**Computed minimum optical phonon frequency and mean nearest-neighbour distance in crystals that contain gallium**

We calculated the minimum optical phonon frequency and mean nearest-neighbour distance of 18 crystals that contain gallium with MACE-MPA-0 in MACE and give the results in the table. The column for mean atomic mass is taken from the formula alone.

| crystal | structure | min. optical phonon at Γ (cm⁻¹) | mean nearest-neighbour distance (Å) | mean atomic mass (u) |
|---|---|---|---|---|
| GaAlN2 | P4/mmm | 176 | 2.082 | 31.18 |
| Ti2GaCu | I4/mmm | 129 | 2.766 | 57.25 |
| GaNiCuPt | F-43m | 124 | 2.577 | 96.76 |
| MnGaNiPt | F-43m | 121 | 2.619 | 94.61 |
| Al2GaP3 | P3m1 | 83 | 2.378 | 36.10 |
| GaIn3N4 | P3m1 | 67 | 2.098 | 58.78 |
| Sc2AlGaSe6 | R3 | 67 | 2.581 | 66.04 |
| RbGaSiO4 | P6_3 | 60 | 1.875 | 35.32 |
| GaCuSn2O6 | R3 | 59 | 2.031 | 46.67 |
| Ga2CuAgO4 | P-6m2 | 47 | 1.977 | 46.86 |
| MnGa2FeF10 | C2/m | 40 | 1.924 | 31.44 |
| AlGa3Sb3As | P3m1 | 39 | 2.609 | 84.54 |
| Ga3InBi4 | Cm | 30 | 2.787 | 144.99 |
| GaIn4Sb5 | R3m | 25 | 2.809 | 113.78 |
| Ga4SbAs5 | Cm | 17 | 2.516 | 77.53 |
| YGaIn2Te6 | P-6m2 | −44 | 2.919 | 115.39 |
| GaCuO2 | P4/mmm | −213 | 2.024 | 41.32 |
| AlGa2BN4 | Cm | −216 | 1.752 | 29.16 |

The minimum optical phonon frequency is highest for GaAlN2 (176 cm⁻¹) and lowest for AlGa2BN4 (−216 cm⁻¹). Knowing the minimum optical phonon frequency of a crystal in this set says little about its mean atomic mass. In the table of phonon frequencies, a negative value stands for an imaginary frequency. Where one appears, the structure is not stable in this form.